Calculations with PW91 in PySCF 2.15.1 supplied the minimum direct gaps shown below for 16 crystals that contain silicon. All structures used here had first been relaxed with PBE. Unlike the other columns, the mean atomic mass comes from the formula rather than from the calculations.

```
crystal	structure	minimum direct gap (eV)	mean atomic mass (u)
SiGe	wurtzite	0.42	50
SiC	P3m1	2.95	20
Si3Ge	P3m1	0.68	39
SiGePb2C4	P3m1	0.74	70
ZrSiO4	I4_1/amd	4.65	31
Si3N4	P6_3/m	4.43	20
Si3N4	Fd-3m	3.37	20
Si4Ge5Sn	I-4m2	0.28	59
SnSiO4	Cmmm	1.66	35
Si2Ge3	R3m	0.48	55
SiGe	Pm	0.32	50
SiGe	Pmma	0.48	50
SiSn3O8	C2/m	0.90	43
SiC	P6_3mc	3.22	20
Si4SnC5	P3m1	2.58	29
HfSiO4	I4_1/amd	5.54	45
```

On the whole, the mean atomic mass is lower where the minimum direct gap is larger. The tendency does not hold for HfSiO4 and SiC (P3m1). With a minimum direct gap of 5.54 eV, HfSiO4 exceeds SiC (P3m1) (2.95 eV), while its mean atomic mass of 45 u is higher than the 20 u of SiC (P3m1). SiGePb2C4 and SiGe (wurtzite) also depart from the tendency: SiGePb2C4 has the larger minimum direct gap (0.74 eV against 0.42 eV), yet its mean atomic mass of 70 u is higher than the 50 u of SiGe (wurtzite). No crystal in the table exceeds the minimum direct gap of HfSiO4, which is 5.54 eV, and none falls below that of Si4Ge5Sn, which is 0.28 eV. Among the entries, 7 crystals contain germanium. Their mean minimum direct gap is 0.49 eV, while that of the others is 3.26 eV.